**The effective electron mass, density, minimum direct gap and volume per atom of crystals of space group Pmm2**

For 13 crystals of space group Pmm2, we calculated the effective electron mass, density, minimum direct gap and volume per atom with PBE in VASP 6.6.1, and the results are listed in the table.

```json
[
  {"crystal": "HfTiGe2O6", "electron mass (mₑ)": 0.458, "density (g/cm³)": 5.7, "minimum direct gap (eV)": 2.2, "volume per atom (Å³)": 13.5},
  {"crystal": "CsLuTeSe", "electron mass (mₑ)": 0.416, "density (g/cm³)": 4.5, "minimum direct gap (eV)": 1.5, "volume per atom (Å³)": 47.2},
  {"crystal": "Cs2Pb2I3F3", "electron mass (mₑ)": 3.354, "density (g/cm³)": 4.4, "minimum direct gap (eV)": 2.6, "volume per atom (Å³)": 42.2},
  {"crystal": "Al3In3AsP5", "electron mass (mₑ)": 0.126, "density (g/cm³)": 3.8, "minimum direct gap (eV)": 1.2, "volume per atom (Å³)": 23.9},
  {"crystal": "Ta3NbO10", "electron mass (mₑ)": 0.587, "density (g/cm³)": 7.4, "minimum direct gap (eV)": 2.5, "volume per atom (Å³)": 12.7},
  {"crystal": "B4SbAs2P", "electron mass (mₑ)": 0.302, "density (g/cm³)": 5.0, "minimum direct gap (eV)": 0.8, "volume per atom (Å³)": 14.4},
  {"crystal": "Hf2PdPtSiGe", "electron mass (mₑ)": 0.719, "density (g/cm³)": 11.0, "minimum direct gap (eV)": 0.8, "volume per atom (Å³)": 19.1},
  {"crystal": "Sr2ZrPbO6", "electron mass (mₑ)": 0.293, "density (g/cm³)": 6.2, "minimum direct gap (eV)": 1.2, "volume per atom (Å³)": 15.3},
  {"crystal": "TaVO5", "electron mass (mₑ)": 2.379, "density (g/cm³)": 5.6, "minimum direct gap (eV)": 1.2, "volume per atom (Å³)": 13.3},
  {"crystal": "CsLaTeSe", "electron mass (mₑ)": 0.607, "density (g/cm³)": 3.7, "minimum direct gap (eV)": 1.8, "volume per atom (Å³)": 53.9},
  {"crystal": "Mg2CdHgSe4", "electron mass (mₑ)": 0.109, "density (g/cm³)": 4.9, "minimum direct gap (eV)": 0.9, "volume per atom (Å³)": 28.5},
  {"crystal": "ZnCdSeS", "electron mass (mₑ)": 0.102, "density (g/cm³)": 4.9, "minimum direct gap (eV)": 0.9, "volume per atom (Å³)": 24.7},
  {"crystal": "BaZr2PbO6", "electron mass (mₑ)": 0.690, "density (g/cm³)": 6.8, "minimum direct gap (eV)": 3.5, "volume per atom (Å³)": 15.1}
]
```

The volume per atom runs from 12.7 Å³ for Ta3NbO10 up to 53.9 Å³ for CsLaTeSe. As a rule, the crystals with a higher density have a smaller volume per atom, though the rule is not strict. The tendency does not hold everywhere. Take Hf2PdPtSiGe and TaVO5: Hf2PdPtSiGe has the higher density, 11.0 g/cm³ against 5.6 g/cm³, but its volume per atom of 19.1 Å³ is larger than the 13.3 Å³ of TaVO5. The comparison of Hf2PdPtSiGe and TaVO5 shows that volume alone does not set the density. Hf2PdPtSiGe has the larger volume per atom, yet its mean atomic mass of 126.53 u exceeds the 44.56 u of TaVO5 by enough to make Hf2PdPtSiGe the denser crystal. Among the crystals that contain caesium, of which there are 3, the volume per atom averages 47.8 Å³. The rest of the table averages 18.1 Å³.

PBE usually gives volumes slightly larger than measured, and so densities slightly too low.